Crystals with the Heusler structure and their density of states near the Fermi level and maximum atomic spin moment

The table holds 7 crystals with the Heusler structure. It lists their density of states near the Fermi level and maximum atomic spin moment. VASP was used to compute these with PBEsol+SOC. All structures had been relaxed with PBEsol before this step. The mean atomic mass is not a calculated result. It follows from the formula.

```
crystal,DOS within 0.2 eV of the Fermi level (states/eV per atom),max. spin moment of an atom (μB),mean atomic mass (u)
MnCo2Pb,0.365,3.23,95
Co2ReSi,1.674,0.98,83
MnCo2Si,0.299,2.93,50
CrCo2Ge,0.614,2.09,61
MnInPd2,0.472,3.86,96
MnAu2Sn,0.335,3.90,142
MnAlCo2,0.522,2.61,50
```

The maximum atomic spin moment mostly falls as the density of states near the Fermi level grows. A few crystals may break this pattern. Compare MnInPd2 with MnCo2Si. The density of states near the Fermi level is higher for MnInPd2, at 0.472 states/eV per atom against 0.299 states/eV per atom. The maximum atomic spin moment of MnInPd2, 3.86 μB, is nevertheless larger than that of MnCo2Si, 2.93 μB.